### Calculated electron–phonon coupling constant, Young's modulus and bulk modulus of crystals that contain gallium

This table gives electron–phonon coupling constant, Young's modulus and bulk modulus for 6 crystals that contain gallium. Calculations done in the unnamed plane-wave code at the PBEsol level.

```
crystal      structure  electron–phonon coupling λ  Young's modulus (GPa)  bulk modulus (GPa)
AlGaCo2        Heusler                         0.1                    250              198.68
Ti3GaC2       P6_3/mmc                         0.2                    322              173.47
V2Ga            I4/mmm                         0.4                    235              172.75
AlGa2Co2         P-3m1                         0.3                    198              153.57
Sc3Al3Ga2Ir      P-62m                         0.2                    184              110.07
YTiGa           P4/nmm                         0.5                     96               79.82
```

For Young's modulus, Ti3GaC2 is at the top with 322 GPa and YTiGa at the bottom with 96 GPa. Where the Young's modulus is higher, the bulk modulus is mostly higher as well. Compare Ti3GaC2 and AlGaCo2. Ti3GaC2 has the higher Young's modulus, 322 GPa against 250 GPa. But its bulk modulus is lower, 173.47 GPa against 198.68 GPa.